**Computed minimum optical phonon frequency, density and maximum zone-centre phonon frequency without LO shift for crystals of two elements**

For 13 crystals of two elements, the minimum optical phonon frequency, density and maximum zone-centre phonon frequency without LO shift were calculated with PET-OMAD-S in UPET. The values are collected in the following table.

| crystal | min. optical phonon at Γ (cm⁻¹) | density (g/cm³) | max. phonon at Γ, no LO shift (cm⁻¹) |
|---|---|---|---|
| SiO2 (P6_3/mmc) | -83.3 | 1.9 | 1238 |
| MoO3 (ReO3 type) | -290.5 | 4.4 | 547 |
| GaP (Pa-3) | 84.9 | 4.5 | 363 |
| RhSe2 (rutile) | -117.0 | 7.2 | 261 |
| TaNb (P2_1/m) | 75.8 | 12.9 | 184 |
| NbGa3 (I4/mmm) | 94.0 | 8.1 | 236 |
| Ge5As3 (P4/mmm) | -135.6 | 6.4 | 173 |
| ZrV2 (cubic Laves) | 132.5 | 6.7 | 278 |
| NbP2 (P6/mmm) | -34.5 | 6.0 | 306 |
| Mg3Ir (P6_3/mmc) | -34.6 | 6.5 | 377 |
| SiO2 (P3_121) | 120.0 | 2.6 | 1125 |
| Si3N4 (P6_3/m) | 172.5 | 3.2 | 1027 |
| TiAl4 (I4/mmm) | 75.8 | 3.2 | 291 |

In general, a higher maximum zone-centre phonon frequency without LO shift goes with a lower density, although the trend is not strict. The comparison of RhSe2 with Ge5As3 departs from the trend: the maximum zone-centre phonon frequency without LO shift is 261 cm⁻¹ for RhSe2 and 173 cm⁻¹ for Ge5As3, but the density is 7.2 g/cm³ and 6.4 g/cm³, so RhSe2 has the higher value. Averaged over the 3 crystals that contain silicon, the maximum zone-centre phonon frequency without LO shift is 1130 cm⁻¹. For the remaining crystals the mean is 302 cm⁻¹. Of all entries, SiO2 (P6_3/mmc) shows the highest maximum zone-centre phonon frequency without LO shift and Ge5As3 the lowest, with values of 1238 cm⁻¹ and 173 cm⁻¹. A negative entry among the phonon frequencies marks an imaginary frequency. The corresponding structure cannot be stable in this arrangement.